Below you'll find maximum atomic spin moment and maximum gap near the Fermi level of 10 point defects in crystals that contain nitrogen, as calculated with r2SCAN+D3(BJ)-ATM in the unnamed plane-wave code. Before these runs, all structures were relaxed with r2SCAN.

```
crystal     crystal structure                                      defect  max. spin moment of an atom (μB)  max. gap near the Fermi level (eV)
Ca2Mg4AsN3                 Cm                  La-doped, cell of 30 atoms                               0.1                                 0.3
AlGa3P2N2                  Cm  Ga vacancy (next to 2 N), cell of 31 atoms                               0.2                                 0.6
SiGe5N8                   I-4            N interstitial, cell of 29 atoms                               0.2                                 0.8
Al3GaIn2N6               P3m1                   C-doped, cell of 36 atoms                               0.4                                 0.9
Si2Ge3SnN8                 Pm  Ge vacancy (site 3 of 3), cell of 27 atoms                               0.7                                 1.1
GaAlN2                     Cm           Al interstitial, cell of 37 atoms                               0.1                                 1.1
ZnGeN2                 Pna2_1                  Cu-doped, cell of 32 atoms                               0.6                                 1.4
ScAl2GaN4                  Pm  Al vacancy (site 2 of 2), cell of 31 atoms                               0.6                                 2.4
ZnN6                       C2           Cl interstitial, cell of 29 atoms                               0.1                                 3.3
Li2PNO2                Cmc2_1            N interstitial, cell of 49 atoms                               0.2                                 3.8
```

For these crystals, knowing the maximum gap near the Fermi level tells you little about the maximum atomic spin moment. The N interstitial in Li2PNO2 has the largest maximum gap near the Fermi level here (3.8 eV), and La-doped Ca2Mg4AsN3 the smallest (0.3 eV).